# Bulk modulus and Young's modulus of crystals that contain yttrium, a worked exercise

We begin with a table of 19 crystals that contain yttrium, giving the bulk modulus and Young's modulus of each as calculated with MACE-MPA-0 in the program MACE 0.3.16.

```
crystal	structure	bulk modulus (GPa)	Young's modulus (GPa)
Y2Mg3Bi4	P-43m	41	12.86
Y3Ag2	P4/mbm	49	24.55
Y3ScO	Pm-3m	68	109.20
YCu	CsCl type	71	89.12
YNbMn2O6	Cc	102	65.98
LuYO3	Cm	125	145.61
Y2Si2O7	P2_1/c	126	155.66
YTaCu2Si4	P4mm	128	175.20
Y2O3	Pnma	133	163.27
YSc2BiO6	P-6m2	134	147.27
YScIn2N4	R-3m	136	191.16
Y3InO6	Pc	140	150.29
Y2TaNbO8	P1	145	182.75
YAl2GaN4	Pm	150	148.70
Y4InN5	R-3m	155	243.45
YCo3Ir2	P6/mmm	161	185.98
Y5Al3O12	P-1	168	217.59
YOs4P12	Im-3	197	268.81
YTiO3	cubic perovskite	214	217.62
```

The bulk modulus is highest for YTiO3 (214 GPa) and lowest for Y2Mg3Bi4 (41 GPa). As a general tendency, where the bulk modulus is higher, the Young's modulus is higher too. This does not hold for every pair. Although the bulk modulus of YAl2GaN4 (150 GPa) is higher than that of YTaCu2Si4 (128 GPa), the Young's modulus of YAl2GaN4 is lower: 148.70 GPa against 175.20 GPa.